Table of density, formation energy and volume per atom for crystals that contain tungsten

All 11 crystals that contain tungsten in the table were run through VASP with PBEsol to obtain their density, formation energy and volume per atom.

```json
[
  {"crystal": "TaW7N8", "structure": "Fmm2", "density (g/cm³)": 16.131, "formation energy (eV/atom)": -0.432, "volume per atom (Å³)": 10.2},
  {"crystal": "HfWN2", "structure": "C2/m", "density (g/cm³)": 15.076, "formation energy (eV/atom)": -1.023, "volume per atom (Å³)": 10.7},
  {"crystal": "Ag2W3O9", "structure": "P-3m1", "density (g/cm³)": 8.734, "formation energy (eV/atom)": -1.728, "volume per atom (Å³)": 12.4},
  {"crystal": "Nb2WMoO10", "structure": "P-4m2", "density (g/cm³)": 5.316, "formation energy (eV/atom)": -2.337, "volume per atom (Å³)": 14.0},
  {"crystal": "WP2", "structure": "I4/mcm", "density (g/cm³)": 9.506, "formation energy (eV/atom)": -0.213, "volume per atom (Å³)": 14.3},
  {"crystal": "Ir3W", "structure": "P6_3/mmc", "density (g/cm³)": 22.030, "formation energy (eV/atom)": -0.363, "volume per atom (Å³)": 14.3},
  {"crystal": "Pd3W3Si2Ge", "structure": "P-6", "density (g/cm³)": 12.786, "formation energy (eV/atom)": -0.145, "volume per atom (Å³)": 14.4},
  {"crystal": "Ti2WSi2Ge4", "structure": "C2", "density (g/cm³)": 7.880, "formation energy (eV/atom)": -0.426, "volume per atom (Å³)": 14.7},
  {"crystal": "CsRbW4O12", "structure": "F-43m", "density (g/cm³)": 6.892, "formation energy (eV/atom)": -2.224, "volume per atom (Å³)": 15.3},
  {"crystal": "ReW4", "structure": "R-3m", "density (g/cm³)": 19.748, "formation energy (eV/atom)": 0.040, "volume per atom (Å³)": 15.5},
  {"crystal": "W5S8", "structure": "C2/m", "density (g/cm³)": 8.983, "formation energy (eV/atom)": -0.611, "volume per atom (Å³)": 16.7}
]
```

Range of formation energy: from -2.337 eV/atom for Nb2WMoO10 up to 0.040 eV/atom for ReW4. Sorting by formation energy roughly sorts by density as well, with a higher formation energy usually meaning a higher density. An exception is WP2 against TaW7N8. Its formation energy is higher (-0.213 eV/atom against -0.432 eV/atom), yet its density is lower (9.506 g/cm³ against 16.131 g/cm³). TaW7N8 and Ti2WSi2Ge4 have nearly the same formation energy (-0.432 eV/atom and -0.426 eV/atom), but their density differs clearly: 16.131 g/cm³ against 7.880 g/cm³. Those that contain oxygen, 3 in number, average a formation energy of -2.096 eV/atom. For the other crystals the mean is -0.397 eV/atom.